In MACE, we ran MACE-MPA-0 calculations on 8 crystals of space group P-3m1. The table holds the resulting maximum zone-centre phonon frequency without LO shift and longitudinal speed of sound.

```
crystal    max. phonon at Γ, no LO shift (cm⁻¹)  longitudinal speed of sound (km/s)
MnFe5                                     179.0                                 4.1
CoCu5                                     236.8                                 4.8
Co2NiCu3                                  248.2                                 5.2
MnFe2Ni9                                  284.9                                 6.3
AlIr2Si2                                  369.9                                 5.4
TiNb2N3                                   531.5                                 7.8
LuScTi2O6                                 575.9                                 6.7
Ti4Nb2CN5                                 648.9                                 9.1
```

- The maximum zone-centre phonon frequency without LO shift ranges from 179.0 cm⁻¹ for MnFe5 to 648.9 cm⁻¹ for Ti4Nb2CN5.
- Crystals with a higher maximum zone-centre phonon frequency without LO shift tend to have a higher longitudinal speed of sound as well.
- One exception is AlIr2Si2, whose maximum zone-centre phonon frequency without LO shift of 369.9 cm⁻¹ is higher than the 284.9 cm⁻¹ of MnFe2Ni9, whilst its longitudinal speed of sound, 5.4 km/s, is lower than 6.3 km/s.
- The 3 crystals that contain titanium have a mean maximum zone-centre phonon frequency without LO shift of 585.4 cm⁻¹, the others one of 263.8 cm⁻¹.